Surface energy, work function and mean nearest-neighbour distance of films with (100) faces

Below are 9 films with (100) faces with their surface energy, work function and mean nearest-neighbour distance. All values were calculated in the unnamed plane-wave code at the r2SCAN level.

```
crystal         crystal structure    film  surface energy (J/m²)  work function (eV)  mean nearest-neighbour distance (Å)
TiVCo2Si2(100)             Pmn2_1   7.2 Å                  2.989               4.591                                2.279
GeSn2C(100)                Pmn2_1   5.8 Å                  0.995               4.466                                2.292
PtSi(100)                    Pnma  11.2 Å                  1.604               5.035                                2.386
ThCu2Si2(100)              I4/mmm   4.1 Å                  1.708               3.951                                2.483
WMoSi4(100)                  Cmmm   4.6 Å                  2.321               4.196                                2.511
ThPt2Si2(100)              P4/nmm   4.3 Å                  1.532               4.306                                2.530
YCu2(100)                    Imma   4.2 Å                  1.518               3.607                                2.556
WMo(100)                     C2/m  13.3 Å                  3.257               4.679                                2.681
InAu3Sb2(100)              I4/mmm   7.9 Å                  0.688               4.701                                2.761
```

WMo(100) has the highest surface energy, at 3.257 J/m². InAu3Sb2(100) has the lowest, at 0.688 J/m². Between the mean nearest-neighbour distance and the surface energy there is no clear connection in this set.